VASP 6.6.1 was used with PBEsol to calculate formation energy and volume per atom. The calculations cover 9 crystals of two elements. The table below gives the results.

```
crystal  structure  formation energy (eV/atom)  volume per atom (Å³)
AgRh          Cmmm                        0.32                15.119
In3Co     P6_3/mmc                        0.28                23.011
As2Se     I4_1/amd                        0.04                21.077
TaRu          R-3m                        0.01                15.725
Au3Pd5      I4/mmm                       -0.07                15.405
YHg      rock salt                       -0.34                27.742
Al5Ni4      I4/mmm                       -0.36                12.431
Ti3Al5        Pmmm                       -0.42                15.645
TiAl2     I4_1/amd                       -0.44                15.558
```

The formation energy does not follow the volume per atom in any clear way here. Averaged over the 3 crystals that contain aluminium, the formation energy is -0.41 eV/atom. Averaged over the others, it is 0.04 eV/atom. For AgRh the volume per atom is 15.119 Å³, and for Au3Pd5 it is 15.405 Å³. These are close. The formation energy is 0.32 eV/atom and -0.07 eV/atom, which is a clear difference. For AgRh, the formation energy is 0.32 eV/atom. No other crystal in the table reaches this value. At the other end, TiAl2 has the lowest formation energy, -0.44 eV/atom.